Using MACE with MACE-MPA-0, I obtained the mean nearest-neighbour distance, density and formation energy of 12 crystals that contain ruthenium, listed in the table below. I derived the mean atomic mass from the chemical formula, not from the calculations.

| crystal | structure | mean nearest-neighbour distance (Å) | mean atomic mass (u) | density (g/cm³) | formation energy (eV/atom) |
|---|---|---|---|---|---|
| BaSrTiRuO6 | P4_2/mmc | 2.1599 | 47.0 | 6.049 | -2.576 |
| SrRuO3 | Cmcm | 2.1315 | 47.3 | 6.277 | -1.892 |
| ZrRuPb2O6 | Fm-3m | 2.1879 | 70.3 | 8.484 | -1.845 |
| RbScRu2O6 | I-42m | 2.0821 | 42.9 | 5.927 | -1.601 |
| IrRuSi2 | P4/mmm | 2.5449 | 87.4 | 11.258 | -0.486 |
| Co2IrRuSi8 | Pmmm | 2.3514 | 53.0 | 6.247 | -0.433 |
| Co2NiRuSi8 | Pmm2 | 2.3287 | 41.9 | 5.102 | -0.421 |
| Ti2TaNbCu2Ru2 | Pmm2 | 2.6246 | 87.4 | 9.643 | -0.222 |
| CoNiRuGe6 | P3m1 | 2.4679 | 72.7 | 7.514 | -0.134 |
| IrRu7 | P-6m2 | 2.6577 | 112.5 | 13.410 | -0.008 |
| Co3Ru | Cu3Au type | 2.5506 | 69.5 | 9.831 | 0.151 |
| CoRu | NiAs type | 2.5771 | 80.0 | 10.609 | 0.178 |

Looking at the densities and mean atomic masses together, a higher density is mostly accompanied by a higher mean atomic mass. This does not hold for Co3Ru and CoNiRuGe6. Although the density of Co3Ru is higher (9.831 g/cm³ compared with 7.514 g/cm³), its mean atomic mass of 69.5 u is lower than the 72.7 u of CoNiRuGe6. Each atom of CoNiRuGe6 takes up more room than an atom of Co3Ru (16.1 Å³ against 11.7 Å³). That is why CoNiRuGe6 is the less dense crystal, despite its heavier atoms. The mean density is 10.305 g/cm³ among the 3 crystals that contain iridium and 7.715 g/cm³ among the others.